For 9 crystals of space group P4/mmm, the Fermi velocity, formation energy and density of states near the Fermi level were calculated with RPBE, using SIESTA. The results are given in the table below. The mean atomic mass column follows from the chemical formula and does not depend on the calculations.

```
crystal	mean Fermi velocity (×10⁵ m/s)	formation energy (eV/atom)	DOS within 0.2 eV of the Fermi level (states/eV per atom)	mean atomic mass (u)
FeNiIr2	3.1	-0.0172	1.36	124.74
FeCo2Ni	2.6	0.0115	1.20	58.10
Zr2NiPt	3.8	-0.6411	1.17	109.06
FeNiPt2	3.3	-0.2111	1.12	126.17
Zr2AgPt	3.5	-0.4738	1.07	121.35
TiMoN2	5.2	-0.9707	0.63	42.96
TaAl2Rh	4.9	-0.4818	0.54	84.46
ZrTiN2	7.1	-1.7396	0.44	41.78
HfTiCN	6.3	-1.3290	0.32	63.09
```

The highest density of states near the Fermi level in the table belongs to FeNiIr2 (1.36 states/eV per atom), and the lowest belongs to HfTiCN (0.32 states/eV per atom). In most cases, a higher Fermi velocity goes together with a lower density of states near the Fermi level. One exception: FeNiIr2 has a higher Fermi velocity than FeCo2Ni (3.1 ×10⁵ m/s against 2.6 ×10⁵ m/s), while the density of states near the Fermi level of FeNiIr2 is higher (1.36 states/eV per atom against 1.20 states/eV per atom).